Here are 6 point defects in crystals that contain titanium with their maximum shift of a host atom and defect formation energy. These values come from PBE calculations run in SIESTA.

```
crystal,crystal structure,defect,max. shift of a host atom (Å),defect formation energy (eV)
TiPtSi,I-4m2,"Si vacancy, −0.8% biaxial strain in the (001) plane, cell of 23 atoms",0.1,3.89
HfTiS4,–,"Hf-on-Ti antisite, sheet, cell of 36 atoms",0.1,-0.86
TiIrO4,Cmmm,"Ti-on-Ir antisite, cell of 24 atoms",0.1,-6.76
TiS2,–,"S vacancy, sheet, cell of 47 atoms",0.4,-0.73
TiBe12,I4/mmm,"Be vacancy (12-fold site), cell of 25 atoms",0.1,1.73
LiTi2O4,spinel,"Li interstitial, cell of 29 atoms",1.3,-0.39
```

The defect formation energy ranges from -6.76 eV for the Ti-on-Ir antisite in TiIrO4 up to 3.89 eV for the Si vacancy in TiPtSi. In this table I can't see any clear relation between maximum shift of a host atom and defect formation energy. The defect energies are for neutral defects, with atoms taken from or given to the pure elements.